## Table of distance to the site's neighbours and substitution energy for point defects in crystals that contain silicon

For 14 point defects in crystals that contain silicon, we report the distance to the site's neighbours and substitution energy as obtained from calculations with MACE-MPA-0, run in MACE.

```
crystal    crystal structure                      defect  mean distance to neighbours (Å)  substitution energy (eV)
Si3Ge                   P3m1  As-doped, cell of 36 atoms                             2.48                     0.141
Si3Ge3N8                  P3  Sn-doped, cell of 28 atoms                             2.02                     1.105
ZnSiN2                  P3m1   O-doped, cell of 36 atoms                             2.09                    -0.639
CaLi2SiO4              I-42m  Ge-doped, cell of 32 atoms                             1.77                     3.506
Si5SnC6                 P31m  Ge-doped, cell of 36 atoms                             2.01                     1.211
Ta2Si3C5                 R3m  As-doped, cell of 30 atoms                             2.35                     0.709
CoNi2Si6                Immm  Zn-doped, cell of 36 atoms                             2.44                     0.390
Fe5SiB2               I4/mcm  Al-doped, cell of 32 atoms                             2.42                     0.825
Hf3SiO8                 Immm  Sb-doped, cell of 48 atoms                             2.02                     2.706
Si4GeSn                 P3m1  Mg-doped, cell of 36 atoms                             2.55                     0.501
SiO2                      P1   N-doped, cell of 24 atoms                             1.65                     5.063
Si8Ge3C5                 P-4   B-doped, cell of 32 atoms                             2.03                    -0.134
TiTaSi4                 F222  As-doped, cell of 36 atoms                             2.88                     0.343
SiGe                    R-3m  Sb-doped, cell of 28 atoms                             2.61                     0.564
```

A higher substitution energy mostly goes together with a smaller distance to the site's neighbours in this set, with some exceptions. An example that runs the other way is Sb-doped SiGe, whose substitution energy of 0.564 eV is higher than the -0.639 eV of O-doped ZnSiN2, while its distance to the site's neighbours, 2.61 Å, is larger than the 2.09 Å found for O-doped ZnSiN2. The crystals Mg-doped Si4GeSn and B-doped Si8Ge3C5 likewise depart from the tendency. Although Mg-doped Si4GeSn has the higher substitution energy of the two, 0.501 eV against -0.134 eV for B-doped Si8Ge3C5, it shows the larger distance to the site's neighbours, 2.55 Å against 2.03 Å. The substitution energy ranges from -0.639 eV for O-doped ZnSiN2 up to 5.063 eV for N-doped SiO2. Splitting the table into the 3 crystals that contain oxygen and all others gives mean substitution energies of 3.758 eV and 0.456 eV, respectively.

Defect energies in this data set are for neutral defects, with atoms exchanged with the pure elements.